Each row is one of 8 crystals of space group P-4m2 that contain nickel. The columns hold the elastic constant C33 and lattice parameter a. We calculated them in SevenNet 0.13.0 with SevenNet-l3i5.

| crystal | C33 (GPa) | a (Å) |
|---|---|---|
| MnFeNi3Pt3 | 315 | 3.7387 |
| NiIrRu2Ge2 | 373 | 3.6169 |
| MnCo4Ni3 | 245 | 3.5392 |
| FeCoNi3Pd3 | 169 | 3.7941 |
| InNiSb2 | 42 | 4.6251 |
| Nb4Ni3P8 | 281 | 3.5085 |
| MnCoNi3Pd3 | 239 | 3.7489 |
| NiPt2IrGe2 | 277 | 3.7443 |

Of all crystals here, InNiSb2 has the largest lattice parameter a: 4.6251 Å. Nb4Ni3P8 has the smallest lattice parameter a: 3.5085 Å. Compare the elastic constant C33 with the lattice parameter a. On the whole, a higher elastic constant C33 comes with a smaller lattice parameter a.

Compare MnFeNi3Pt3 with MnCo4Ni3. The elastic constant C33 is 315 GPa for MnFeNi3Pt3 and 245 GPa for MnCo4Ni3. By the tendency, you would expect the opposite of what we find: the lattice parameter a of MnFeNi3Pt3 is larger, 3.7387 Å against 3.5392 Å. Compare NiIrRu2Ge2 with Nb4Ni3P8 as well. For NiIrRu2Ge2, the elastic constant C33 is higher: 373 GPa against 281 GPa. The lattice parameter a of NiIrRu2Ge2 is larger all the same, with 3.6169 Å against 3.5085 Å.